### Density of states near the Fermi level, change in volume per atom, substitution energy and distance to the site's neighbours for point defects in crystals that contain nickel

The table gives density of states near the Fermi level, change in volume per atom, substitution energy and distance to the site's neighbours for 15 point defects in crystals that contain nickel, calculated with HSE06 in the unnamed code.

```
crystal,crystal structure,defect,DOS within 0.4 eV of the Fermi level (states/eV per atom),change in volume (%),substitution energy (eV),mean distance to neighbours (Å)
NiSi2,fluorite,"Be-doped, cell of 24 atoms",0.23,0.52,2.274,2.330
CaAl2Ni3,P6/mmm,"Ba-doped, cell of 36 atoms",0.29,1.84,1.089,3.253
Ni2Ge,P6_3/mmc,"Fe-doped, cell of 36 atoms",0.38,0.63,0.971,2.546
Al3Ni2,P-3m1,"Co-doped, cell of 45 atoms",0.22,-0.16,0.949,2.505
SrNi2Ge,P6_3/mmc,"Ag-doped, cell of 32 atoms",0.41,1.77,0.798,2.606
NbAl5Ni2,I4/mmm,"Co-doped, cell of 32 atoms",0.21,-0.36,0.628,2.548
Hf2Ni2Si3,Cmcm,"Ge-doped, cell of 28 atoms",0.27,0.61,0.491,2.365
Ni2Si3,P6_3/mmc,"Co-doped, cell of 30 atoms",0.22,-0.24,0.448,2.314
CaNiGe,P4/nmm,"In-doped, cell of 24 atoms",0.42,2.52,0.444,2.690
ZrNi2Si2,I4/mmm,"Hf-doped, cell of 25 atoms",0.39,-0.21,0.351,2.965
Ta2Ni3,P4/nmm,"Nb-doped, cell of 40 atoms",0.33,0.01,0.301,2.578
NiCuPd4Sn2,Pmmm,"Zn-doped, cell of 32 atoms",0.34,1.30,0.110,2.767
Nb2Ni,I4/mcm,"Zr-doped, cell of 24 atoms",0.79,0.99,-0.089,3.013
V3Ni,Pm-3n,"Ti-doped, cell of 32 atoms",0.77,0.72,-0.101,2.714
InNi,CsCl type,"Al-doped, cell of 32 atoms",0.32,-1.24,-0.703,2.563
```

At the top of the range in density of states near the Fermi level stands Zr-doped Nb2Ni, with 0.79 states/eV per atom. At the bottom stands Co-doped NbAl5Ni2, with 0.21 states/eV per atom. On the whole, the distance to the site's neighbours is larger where the density of states near the Fermi level is higher.

Ag-doped SrNi2Ge and Ba-doped CaAl2Ni3 are an exception. The density of states near the Fermi level of Ag-doped SrNi2Ge, 0.41 states/eV per atom, exceeds that of Ba-doped CaAl2Ni3, 0.29 states/eV per atom, yet the distance to the site's neighbours of Ag-doped SrNi2Ge is smaller: 2.606 Å against 3.253 Å. The 3 crystals that contain aluminium have a mean density of states near the Fermi level of 0.24 states/eV per atom. The others average 0.41 states/eV per atom. Only neutral defects are considered. Atoms added or removed are exchanged with the pure elements.